For this exercise we take 8 films with (010) faces and tabulate their band gap and ionisation energy, values that were calculated with HSE06 using the unnamed plane-wave code. Before these calculations, the structures were relaxed with r2SCAN, a different method.

| crystal | crystal structure | film | band gap (eV) | ionisation energy (eV) |
|---|---|---|---|---|
| LiCoF4(010) | P2_1/c | 9.6 Å | 3.66 | 10.33 |
| Nb2Cu3O8(010) | P-1 | 4.8 Å | 3.34 | 9.41 |
| Ag2S3(010) | Fdd2 | 12.3 Å | 2.40 | 5.95 |
| ZnHg2Te3(010) | Imm2 | 20.0 Å | 1.08 | 5.37 |
| La3LuO6(010) | Cm | 3.8 Å | 3.85 | 5.00 |
| Ba3IrO6(010) | C2/m | 12.0 Å | 1.67 | 4.81 |
| FeAsSe(010) | P2_1/c | 14.5 Å | 0.36 | 4.77 |
| Ga4CdBi4S(010) | R3m | 6.6 Å | 0.69 | 4.65 |

The band gap ranges from 0.36 eV for FeAsSe(010) up to 3.85 eV for La3LuO6(010). As a rule, though not without exceptions, a larger band gap goes together with a higher ionisation energy in this table. A case that runs against it is La3LuO6(010), whose band gap of 3.85 eV exceeds the 3.34 eV of Nb2Cu3O8(010), while its ionisation energy of 5.00 eV is lower than the value for Nb2Cu3O8(010), 9.41 eV. Averaging the band gap over the 3 crystals that contain oxygen gives 2.95 eV, compared with 1.64 eV for the rest.